For 7 crystals of space group Fmm2 that contain arsenic, the density, lattice parameter a and band gap were calculated with PBEsol, using GPAW 26.7.0, and the results are collected in the following table.

| crystal | density (g/cm³) | a (Å) | band gap (eV) |
|---|---|---|---|
| AlIn3Sb2As2 | 5.4 | 8.721 | 0.0 |
| Na3SbAs2Br2 | 4.0 | 9.254 | 0.0 |
| Na3SbAs2I2 | 4.1 | 10.177 | 0.0 |
| Ga3InAs2P2 | 4.9 | 8.026 | 0.6 |
| GaIn3As2P2 | 5.1 | 8.295 | 0.2 |
| Na3SbAs2Cl2 | 3.6 | 9.101 | 0.0 |
| Ga3InSb2As2 | 5.5 | 8.475 | 0.0 |

In general, a larger lattice parameter a goes together with a smaller band gap. The largest lattice parameter a is found for Na3SbAs2I2 and the smallest for Ga3InAs2P2. The 4 crystals that contain indium have a mean lattice parameter a of 8.379 Å, while the others have one of 9.511 Å. Consider the series Na3SbAs2Cl2 9.101 Å, Na3SbAs2Br2 9.254 Å, Na3SbAs2I2 10.177 Å. Only one element differs from step to step, each time the next one down its group, and the lattice parameter a becomes larger at each step.